This exercise uses calculated data for 14 crystals of space group Pmn2_1. The table gives effective hole mass and mean nearest-neighbour distance, obtained with r2SCAN in VASP 6.6.1.

```
crystal	hole mass (mₑ)	mean nearest-neighbour distance (Å)
GaInAs2	0.06	2.496
GaInP2	0.21	2.402
GaAgHg2S4	0.27	2.388
GaAlP2	0.29	2.364
AlSbAs2	0.45	2.502
FeTeSe	0.53	2.447
GaInSeS	0.69	2.442
Ag3PS4	0.97	2.228
Mg2GaAgSe2S2	1.00	2.386
LaLu2AlO6	1.47	1.986
LiYTi2O6	1.76	1.932
ZrSiO4	1.85	1.859
YTi2AuO6	3.36	1.950
YTi2CuO6	4.28	1.930
```

Next we compare the mean nearest-neighbour distance with the effective hole mass. Crystals with a larger mean nearest-neighbour distance mostly have a smaller effective hole mass. AlSbAs2 and GaInP2 run against this tendency. Although AlSbAs2 has the larger mean nearest-neighbour distance (2.502 Å, compared with 2.402 Å for GaInP2), its effective hole mass of 0.45 mₑ is larger than the 0.21 mₑ of GaInP2.